### Calculated elastic constant C33 and volume per atom for crystals of space group P3m1 that contain carbon

Collected here are 7 crystals of space group P3m1 that contain carbon together with their elastic constant C33 and volume per atom, as calculated in UPET with PET-MAD-S 1.6.

| crystal | C33 (GPa) | volume per atom (Å³) |
|---|---|---|
| Si5Sn6C | 132.62 | 25.5 |
| Ti4Ge2SnC3 | 210.20 | 16.8 |
| HfTi2CN2 | 423.06 | 10.5 |
| Ta3MoC2 | 450.15 | 13.5 |
| Zr3Mo3C2N4 | 544.85 | 11.5 |
| Hf3Mo3C2N4 | 561.31 | 11.2 |
| Ti3Mo3C2N4 | 563.11 | 10.1 |

- Among these crystals, Si5Sn6C has the lowest elastic constant C33, 132.62 GPa, and Ti3Mo3C2N4 the highest, 563.11 GPa.
- Crystals with a higher elastic constant C33 tend to have a smaller volume per atom.
- Not every pair fits, however. Compared with HfTi2CN2, Zr3Mo3C2N4 has the higher elastic constant C33, 544.85 GPa against 423.06 GPa, and still its volume per atom of 11.5 Å³ is larger than the 10.5 Å³ of HfTi2CN2.
- Among the crystals, 4 contain molybdenum. Their elastic constant C33 averages 529.86 GPa, while that of the others averages 255.29 GPa.
- Going down the group in the series Ti3Mo3C2N4 563.11 GPa, Zr3Mo3C2N4 544.85 GPa, Hf3Mo3C2N4 561.31 GPa, the elastic constant C33 does not change in one direction.